### Table of surface energy and mean nearest-neighbour distance for a set of films with (11-20) faces

The table below lists the surface energy and mean nearest-neighbour distance of 8 films with (11-20) faces, all calculated with MACE-MPA-0+D3(BJ) in MACE.

```
crystal           crystal structure   film  surface energy (J/m²)  mean nearest-neighbour distance (Å)
Rb2LiFeF6(11-20)              P-3m1  9.1 Å                   0.48                                2.116
Mg3Bi2(11-20)                 P-3m1  7.0 Å                   0.65                                2.926
ZnGeN2(11-20)                   R3m  4.8 Å                   1.57                                1.839
Al2PN(11-20)                   P3m1  8.6 Å                   0.93                                1.975
TiSiC2(11-20)                  P3m1  6.5 Å                   2.41                                1.847
Al2TeC(11-20)                   R3m  7.3 Å                   0.69                                2.100
LaYO3(11-20)                   P3m1  5.7 Å                   1.50                                2.239
K2BrCl(11-20)                  R-3m  6.8 Å                   0.41                                3.153
```

As a rule, though not without exceptions, a crystal with a larger mean nearest-neighbour distance in this table has a lower surface energy. An exception to this trend shows up with LaYO3(11-20) and Al2TeC(11-20). Although LaYO3(11-20) has the larger mean nearest-neighbour distance of the two (2.239 Å against 2.100 Å), its surface energy is higher, at 1.50 J/m² against 0.69 J/m². At the top of the range, the mean nearest-neighbour distance of K2BrCl(11-20) is largest, at 3.153 Å. At the bottom sits ZnGeN2(11-20), with 1.839 Å. A nearly equal mean nearest-neighbour distance, 1.839 Å for ZnGeN2(11-20) and 1.847 Å for TiSiC2(11-20), does not mean a similar surface energy: here it is 1.57 J/m² against 2.41 J/m².